Crystals of space group F-43m that contain oxygen: density, lattice parameter a and formation energy

For 13 crystals of space group F-43m that contain oxygen we compute the density, lattice parameter a and formation energy with MACE-MPA-0, using MACE, and collect the results in the table below.

```json
[
  {"crystal": "Li5PO", "density (g/cm³)": 1.28, "a (Å)": 7.521, "formation energy (eV/atom)": -0.72},
  {"crystal": "BaNaNbSnO6", "density (g/cm³)": 5.65, "a (Å)": 8.192, "formation energy (eV/atom)": -2.45},
  {"crystal": "BaSrZrPbO6", "density (g/cm³)": 6.61, "a (Å)": 8.537, "formation energy (eV/atom)": -2.59},
  {"crystal": "NaIO4", "density (g/cm³)": 2.53, "a (Å)": 8.248, "formation energy (eV/atom)": -0.62},
  {"crystal": "KLaHfRuO6", "density (g/cm³)": 6.96, "a (Å)": 8.083, "formation energy (eV/atom)": -2.59},
  {"crystal": "SrCaZrSnO6", "density (g/cm³)": 5.11, "a (Å)": 8.261, "formation energy (eV/atom)": -2.81},
  {"crystal": "NaCaHfNbO6", "density (g/cm³)": 5.35, "a (Å)": 8.116, "formation energy (eV/atom)": -2.99},
  {"crystal": "ZnSO4", "density (g/cm³)": 2.17, "a (Å)": 7.903, "formation energy (eV/atom)": -1.54},
  {"crystal": "BaSrHfSnO6", "density (g/cm³)": 7.16, "a (Å)": 8.308, "formation energy (eV/atom)": -2.95},
  {"crystal": "K2MgGeO4", "density (g/cm³)": 2.62, "a (Å)": 8.462, "formation energy (eV/atom)": -2.03},
  {"crystal": "BaSiSO6", "density (g/cm³)": 4.88, "a (Å)": 7.366, "formation energy (eV/atom)": -1.38},
  {"crystal": "RbNaTa4O12", "density (g/cm³)": 5.69, "a (Å)": 10.611, "formation energy (eV/atom)": -2.64},
  {"crystal": "LaTiAlPbO6", "density (g/cm³)": 7.28, "a (Å)": 7.786, "formation energy (eV/atom)": -2.93}
]
```

A higher density tends to go with a lower formation energy in this table. Compare KLaHfRuO6 with NaCaHfNbO6. The density of KLaHfRuO6 is higher (6.96 g/cm³ against 5.35 g/cm³), while its formation energy is higher (−2.59 eV/atom against −2.99 eV/atom).